Using SevenNet with SevenNet-0, we calculated the shear modulus and elastic constant C44 for 8 crystals of space group P-3m1. The table shows what came out.

\begin{tabular}{lrr}
\hline
crystal & shear modulus (GPa) & C44 (GPa) \\
\hline
K2TiF6 & 8.92 & 4 \\
Ni2PtSi6 & 13.89 & 16 \\
Ca2PbBr6 & 8.76 & 18 \\
Ca2PbCl6 & 10.57 & 22 \\
Pb3SeS2 & 21.62 & 34 \\
Ca2PbF6 & 28.60 & 38 \\
Ti2VCN2 & 100.75 & 106 \\
Hf2GeO6 & 88.85 & 169 \\
\hline
\end{tabular}

The highest shear modulus belongs to Ti2VCN2 (100.75 GPa). The lowest shear modulus belongs to Ca2PbBr6 (8.76 GPa). As a rule of thumb for this table, the elastic constant C44 is higher in crystals whose shear modulus is higher. Not every pair fits. K2TiF6 has a shear modulus of 8.92 GPa and Ca2PbBr6 one of 8.76 GPa, so the shear modulus of K2TiF6 is higher, but the elastic constant C44 of K2TiF6 is lower: 4 GPa, compared with 18 GPa for Ca2PbBr6. The 4 crystals that contain lead have a mean shear modulus of 17.39 GPa, the others one of 53.10 GPa.